Crystals of space group P-42m: band gap, effective electron mass, mean nearest-neighbour distance and formation energy

For 8 crystals of space group P-42m I have computed the band gap, effective electron mass, mean nearest-neighbour distance and formation energy with LDA, using CP2K 2026.2. The results are collected in the table below.

```
crystal    band gap (eV)  electron mass (mₑ)  mean nearest-neighbour distance (Å)  formation energy (eV/atom)
ScAl2GaN4           3.09               0.899                                1.921                      −1.508
AlGaB2N4            3.37               0.534                                1.686                      −1.135
YAl2GaN4            2.00               0.251                                1.954                      −1.365
Al4SbAsP2           0.55               0.216                                2.419                      −0.443
Mg4Te2SeS           1.72               0.187                                2.574                      −1.026
CaZn6CdS8           1.85               0.169                                2.349                      −0.995
Zn4Te2SeS           0.89               0.101                                2.422                      −0.573
Cd4Te2SeS           0.35               0.043                                2.617                      −0.458
```

No crystal in the table exceeds Cd4Te2SeS in mean nearest-neighbour distance (2.617 Å), and none falls below AlGaB2N4 (1.686 Å). Looking down the table, I see that the crystals with a larger band gap mostly show a smaller mean nearest-neighbour distance. A counterexample: Mg4Te2SeS (band gap 1.72 eV, mean nearest-neighbour distance 2.574 Å) and Al4SbAsP2 (band gap 0.55 eV, mean nearest-neighbour distance 2.419 Å). The band gap of Mg4Te2SeS is larger, yet its mean nearest-neighbour distance is larger. Band gaps calculated with LDA are usually smaller than measured ones.